**Calculated density of states near the Fermi level and distance to the site's neighbours for point defects in crystals that contain copper**

For 8 point defects in crystals that contain copper we calculated the density of states near the Fermi level and distance to the site's neighbours with r2SCAN, using the unnamed code, and the results are collected in the following table.

| crystal | crystal structure | defect | DOS within 0.4 eV of the Fermi level (states/eV per atom) | mean distance to neighbours (Å) |
|---|---|---|---|---|
| V3Cu2 | I4/mmm | Pd-doped, cell of 25 atoms | 0.75 | 2.735 |
| Sr2Cu3O5 | Cmmm | Li-doped, cell of 40 atoms | 0.23 | 2.042 |
| AlCu | C2/m | Ag-doped, cell of 30 atoms | 0.18 | 2.656 |
| Cu4O3 | I4_1/amd | 8.33% N | 0.24 | 1.865 |
| CuAuSn2 | P312 | 16.7% Ag | 0.34 | 2.861 |
| LaCuO3 | R-3c | 12.5% Cd | 0.24 | 2.151 |
| Cu5Au3Sn8 | P2/m | 12.5% Ga | 0.33 | 2.695 |
| Al3Cu | C2/m | 3.33% Ga | 0.33 | 2.782 |

The highest density of states near the Fermi level belongs to Pd-doped V3Cu2 (0.75 states/eV per atom). The lowest density of states near the Fermi level belongs to Ag-doped AlCu (0.18 states/eV per atom). On the whole, the density of states near the Fermi level goes up with the distance to the site's neighbours: where the distance to the site's neighbours is larger, the density of states near the Fermi level tends to be higher too. Ag-doped AlCu and Cu4O3 with 8.33% N go against this. Although Ag-doped AlCu has the larger distance to the site's neighbours of the two, 2.656 Å against 1.865 Å, its density of states near the Fermi level is lower, 0.18 states/eV per atom against 0.24 states/eV per atom.